### Band gap, effective hole mass and effective electron mass for a set of crystals of three elements

The band gap, effective hole mass and effective electron mass given below were computed for 10 crystals of three elements at the r2SCAN+D3(BJ) level, with GPAW used for all runs. Structural relaxation was done separately with PBE, and the relaxed structures were used as input.

| crystal | band gap (eV) | hole mass (mₑ) | electron mass (mₑ) |
|---|---|---|---|
| AlInO3 (R3c) | 2.892 | 2.7 | 0.3 |
| Na3PS4 (P-42_1c) | 2.650 | 1.1 | 0.6 |
| SrCdF4 (P4/mmm) | 4.569 | 2.0 | 0.5 |
| Cu3AgCl4 (P-43m) | 0.720 | 1.1 | 0.3 |
| Al2AsP (P3m1) | 1.963 | 0.4 | 0.4 |
| Al2CS (R3m) | 1.264 | 0.5 | 0.3 |
| Ga6As5P (Cm) | 0.887 | 0.1 | 0.1 |
| GaP3O9 (Cc) | 5.548 | 3.7 | 0.6 |
| K6HgTe4 (P6_3mc) | 1.672 | 0.9 | 0.3 |
| Al3SbAs2 (P3m1) | 0.986 | 0.3 | 0.1 |

The smallest band gap is obtained for Cu3AgCl4 (0.720 eV) and the largest band gap for GaP3O9 (5.548 eV). Where a crystal has a larger effective electron mass than another, its band gap is in most cases larger as well. An exception is found for Cu3AgCl4 and Al3SbAs2: Cu3AgCl4 has the larger effective electron mass of the two (0.3 mₑ against 0.1 mₑ), yet its band gap is smaller (0.720 eV against 0.986 eV). This is also observed for Al2AsP and AlInO3. Here, Al2AsP is found to have the larger effective electron mass of the two (0.4 mₑ, against 0.3 mₑ for AlInO3), but a band gap of 1.963 eV, which is smaller than the 2.892 eV of AlInO3. Averaged over the 3 crystals that contain arsenic, the band gap comes to 1.279 eV, while the other crystals give a mean of 2.759 eV.